For 9 crystals of space group P3m1, the table lists densities of states near the Fermi level. These are calculated values, obtained with PBEsol in GPAW. The mean atomic mass follows from the formula alone and needs no calculation of this kind.

\begin{tabular}{lrr}
\hline
crystal & DOS within 0.2 eV of the Fermi level (states/eV per atom) & mean atomic mass (u) \\
\hline
Cu2SbBr & 0.2 & 82 \\
Ti2TaCu3 & 1.1 & 78 \\
Co2Pd2SiGe & 0.7 & 72 \\
InAgS2 & 0.2 & 72 \\
Nb3CrMoN5 & 0.4 & 50 \\
HfSi2C3 & 0.3 & 45 \\
AlNi & 0.6 & 43 \\
SiGeC & 0.2 & 38 \\
MgZnCu2O4 & 0.8 & 35 \\
\hline
\end{tabular}

The density of states near the Fermi level does not follow the mean atomic mass in any clear way in this set.

Calculations of this kind can't tell us whether all of these crystals can actually be made, and some of them exist only on paper.